In this round I calculated density and lattice parameter a for 11 crystals of space group P4/mmm that contain selenium using VASP with rev-vdW-DF2, and I list the values here. Unlike the other columns, the mean atomic mass needs no calculation beyond the formula.

| crystal | mean atomic mass (u) | density (g/cm³) | a (Å) |
|---|---|---|---|
| In2TeSe | 109.1 | 6.86 | 3.6715 |
| Cd4SeS3 | 78.1 | 6.14 | 3.9098 |
| Ge2SeS | 64.1 | 5.02 | 3.9140 |
| Cd4Se3S | 89.8 | 6.63 | 3.9917 |
| Cd4TeSe3 | 101.8 | 6.90 | 4.1069 |
| Ge2TeSe | 88.0 | 5.91 | 4.1203 |
| Cd2TeSe | 107.8 | 6.96 | 4.1667 |
| Pb2SeS | 131.4 | 7.80 | 4.2932 |
| Pb4Se3S | 137.2 | 7.95 | 4.3245 |
| Sn2TeSe | 111.0 | 6.15 | 4.3915 |
| Pb2TeSe | 155.2 | 8.03 | 4.4942 |

Of the crystals in the table, Pb2TeSe has the largest lattice parameter a (4.4942 Å) and In2TeSe the smallest lattice parameter a (3.6715 Å). As far as I can see, the mean atomic mass tends to follow the lattice parameter a: where the lattice parameter a is larger, the mean atomic mass is usually higher too.

The trend fails for Ge2TeSe and In2TeSe. Ge2TeSe leads in lattice parameter a, 4.1203 Å to 3.6715 Å, and yet its mean atomic mass of 88.0 u is lower than the 109.1 u of In2TeSe. I split the table: the mean lattice parameter a is 4.3706 Å for the 3 crystals that contain lead and 4.0340 Å for the remaining ones. For the series Ge2TeSe 4.1203 Å, Sn2TeSe 4.3915 Å, Pb2TeSe 4.4942 Å, in which a single element moves down its group, each step gives a larger value of lattice parameter a.